The table lists gap between filled and empty levels, outward shift of the neighbours and maximum shift of a host atom for 6 point defects in crystals that contain oxygen, calculated with PBEsol in Quantum ESPRESSO 7.5.

```
crystal	crystal structure	defect	gap between filled and empty levels (eV)	mean outward shift of neighbours (Å)	max. shift of a host atom (Å)
Hf2SiGeO8	I-4	Si-on-Hf antisite (site 1 of 2), cell of 24 atoms	2.61	-0.069	0.29
AlGa2InO6	Cm	O vacancy (next to 1 Al and 2 Ga), cell of 29 atoms	1.71	-0.049	0.76
Al2O3	C2/m	Al vacancy (4-fold site), cell of 29 atoms	0.13	0.098	0.14
MgSiO3	C2/m	Mg-on-Si antisite, cell of 30 atoms	0.00	0.297	0.50
CuScO2	R-3m	Cu vacancy, cell of 27 atoms	0.00	0.029	0.15
GaCuO2	P6_3/mmc	Cu vacancy, cell of 31 atoms	0.00	0.042	0.05
```

In most pairs, the crystal with the larger gap between filled and empty levels has the smaller outward shift of the neighbours. The tendency does not hold for the Al vacancy in Al2O3 and the Cu vacancy in CuScO2. The gap between filled and empty levels of the Al vacancy in Al2O3 is larger, at 0.13 eV against 0.00 eV, but its outward shift of the neighbours is larger: 0.098 Å against 0.029 Å.